This page collects surface energy and mean nearest-neighbour distance for 8 films that contain sulfur. All values come from PET-OMAD-S calculations in UPET 0.3.1.

```
crystal,crystal structure,film,surface energy (J/m²),mean nearest-neighbour distance (Å)
B2CS(11-20),R3m,4.3 Å,1.4,1.6176
Na3LiS4(11-20),P-6m2,4.3 Å,0.4,2.3736
MgCdS2(11-20),P3m1,4.0 Å,0.4,2.3972
MgS(110),rock salt,7.3 Å,0.9,2.4560
KAgSb2S4(100),C2,10.2 Å,0.2,2.5241
SnS(010),Pnma,8.0 Å,0.4,2.5603
CdS(110),rock salt,5.7 Å,0.8,2.6470
KYS2(11-20),R-3m,6.1 Å,0.8,2.7512
```

KYS2(11-20) shows the largest mean nearest-neighbour distance in the table, at 2.7512 Å, while B2CS(11-20) has the smallest, at 1.6176 Å. Sorting by surface energy does not bring the mean nearest-neighbour distance values into any clear order.